The values below were calculated, not measured. They cover mean nearest-neighbour distance, density and formation energy for 14 crystals that contain calcium and were obtained with MACE-MPA-0 in MACE 0.3.16.

```
crystal     structure  mean nearest-neighbour distance (Å)  density (g/cm³)  formation energy (eV/atom)
SrCaZr2O6        Cmmm                               2.2037              4.8                     -3.3550
Ca2SiO4          Pnma                               1.8466              2.9                     -3.2318
Ca3ZnO4         Pm-3m                               2.3622              3.9                     -2.6299
Ca2TiRuO6        Pmm2                               2.0324              4.5                     -2.5358
Ca2CdGeO5        Pmm2                               1.9958              3.1                     -2.1429
CaSeO3           Pnma                               1.8670              3.7                     -2.0404
SrCa2IrO6       Fm-3m                               2.1762              5.0                     -1.9555
CaCuTeO          Cmcm                               2.2755              5.4                     -1.3114
CaBeSeS          P3m1                               2.3711              2.8                     -1.0599
Ca2AsH         P4/mmm                               2.5486              3.0                     -0.9271
CaFe2As2       I4/mmm                               2.4606              6.2                     -0.5287
CaSn3      Cu3Au type                               3.3753              6.0                     -0.3876
CaTl3      Cu3Au type                               3.4505              9.3                     -0.2494
Ba2SrCa15        C2/m                               3.9521              2.0                      0.0178
```

At the top of the range in formation energy stood Ba2SrCa15 with 0.0178 eV/atom, and at the bottom SrCaZr2O6 with -3.3550 eV/atom. A tendency showed between mean nearest-neighbour distance and formation energy: the two mostly rose together. Against this tendency, SrCaZr2O6 had a larger mean nearest-neighbour distance than CaSeO3 (2.2037 Å and 1.8670 Å) but a lower formation energy (-3.3550 eV/atom and -2.0404 eV/atom).